We look at the density of states near the Fermi level and Fermi velocity of 10 crystals of three elements. The numbers are calculated, not measured. The method is WC, and the program is Elk. Before these calculations, all structures had been relaxed with PBE.

| crystal | DOS within 0.2 eV of the Fermi level (states/eV per atom) | mean Fermi velocity (×10⁵ m/s) |
|---|---|---|
| Li2AuGe (F-43m) | 0.3 | 9.5 |
| LiMg2Tl (Heusler) | 0.3 | 7.4 |
| HfNbC2 (P4/mmm) | 0.3 | 7.0 |
| LiMg2Ga (Heusler) | 0.3 | 6.8 |
| HgSnSe2 (R-3m) | 0.4 | 6.6 |
| ZrTaSi2 (Pmmm) | 0.5 | 5.7 |
| W2CO (P-6m2) | 0.5 | 5.3 |
| TiWSi2 (P-6m2) | 0.4 | 4.4 |
| ZrTiSi2 (Pmmm) | 0.5 | 4.4 |
| TiMoSi2 (P-6m2) | 0.5 | 4.0 |

Of all crystals in the table, Li2AuGe has the highest Fermi velocity, at 9.5 ×10⁵ m/s. The lowest Fermi velocity belongs to TiMoSi2, at 4.0 ×10⁵ m/s. Look at the density of states near the Fermi level and the Fermi velocity side by side. Where the density of states near the Fermi level is higher, the Fermi velocity is mostly lower. One exception is ZrTaSi2 against TiWSi2. ZrTaSi2 has the higher density of states near the Fermi level (0.5 states/eV per atom against 0.4 states/eV per atom). Yet its Fermi velocity is higher: 5.7 ×10⁵ m/s against 4.4 ×10⁵ m/s.